We calculated bulk modulus, Young's modulus and elastic constant C44 for 8 crystals of space group R-3m. The method was SevenNet-0+D3(BJ) and the program was SevenNet 0.13.0. The results are collected in the table below.

```
crystal,bulk modulus (GPa),Young's modulus (GPa),C44 (GPa)
Zr3Hf2O10,235,260.09,132.8
ScAl6InN8,222,341.45,140.6
Sb2Te3,43,33.44,14.1
CsNaF2,31,39.39,19.1
Cs2CdS2O6,31,22.65,5.7
RbKSn2O3,23,39.34,9.4
KNa4AgSb2,22,14.60,2.7
CdBr2,19,21.68,4.8
```

Of all the crystals here, ScAl6InN8 has the highest Young's modulus, with 341.45 GPa. The lowest Young's modulus is found for KNa4AgSb2, with 14.60 GPa. Most crystals with a higher elastic constant C44 also have a higher Young's modulus. This is a tendency, not a strict rule. Not every pair fits. Compare Sb2Te3 (elastic constant C44 14.1 GPa, Young's modulus 33.44 GPa) with RbKSn2O3 (elastic constant C44 9.4 GPa, Young's modulus 39.34 GPa). The elastic constant C44 is higher for Sb2Te3, and yet the Young's modulus is lower.